Density, minimum direct gap and mean nearest-neighbour distance of crystals of space group P-6m2

For 17 crystals of space group P-6m2, the density, minimum direct gap and mean nearest-neighbour distance given below were obtained from r2SCAN calculations performed in the unnamed plane-wave code. The mean atomic mass requires no calculation, since it is fixed by the chemical formula.

| crystal | density (g/cm³) | mean atomic mass (u) | minimum direct gap (eV) | mean nearest-neighbour distance (Å) |
|---|---|---|---|---|
| SiCO4 | 2.174 | 17.3 | 6.17 | 1.42 |
| SnSiO4 | 2.626 | 35.1 | 3.56 | 1.68 |
| Rb3K3Bi2 | 3.375 | 99.0 | 0.35 | 3.69 |
| Sc5GaN6 | 4.027 | 31.5 | 1.97 | 2.12 |
| YSc2AlO6 | 4.082 | 30.2 | 4.01 | 2.02 |
| CaZnO2 | 4.117 | 34.4 | 1.76 | 2.17 |
| BaP | 4.119 | 84.2 | 0.79 | 2.83 |
| LaScO3 | 4.131 | 46.4 | 2.40 | 2.22 |
| Ba3BiP | 4.355 | 130.4 | 0.85 | 3.22 |
| Sc2AlInO6 | 4.654 | 32.8 | 3.28 | 2.00 |
| Zn4Se3S | 4.814 | 66.3 | 1.07 | 2.37 |
| Sc2GaInO6 | 5.131 | 37.0 | 3.15 | 2.03 |
| Al2GaInN4 | 5.282 | 36.8 | 2.15 | 1.99 |
| RbPb2AsBr2 | 6.026 | 122.4 | 0.41 | 3.20 |
| ScZn2Te3F | 6.420 | 82.5 | 0.97 | 2.67 |
| AuBiS2 | 6.997 | 117.5 | 1.76 | 2.41 |
| Lu2GaInO6 | 8.145 | 63.0 | 2.83 | 2.05 |

A larger mean nearest-neighbour distance generally goes with a smaller minimum direct gap in this set. Sc2GaInO6 and Al2GaInN4 run counter to this trend. The mean nearest-neighbour distance is 2.03 Å for Sc2GaInO6 and 1.99 Å for Al2GaInN4, whereas the minimum direct gap is 3.15 eV and 2.15 eV, so that the minimum direct gap of Sc2GaInO6 is larger despite its larger mean nearest-neighbour distance. LaScO3 and Sc5GaN6 do not follow the tendency either. The mean nearest-neighbour distance of LaScO3 (2.22 Å) is larger than that of Sc5GaN6 (2.12 Å), and the minimum direct gap of LaScO3 (2.40 eV) is nevertheless larger than that of Sc5GaN6 (1.97 eV). The 8 crystals that contain oxygen have a mean minimum direct gap of 3.40 eV, the others one of 1.15 eV. Among the entries, the largest minimum direct gap belongs to SiCO4, at 6.17 eV, and the smallest to Rb3K3Bi2, at 0.35 eV.

Not all of these crystals are necessarily accessible. Calculations of this kind do not decide the question, and some crystals exist only on paper.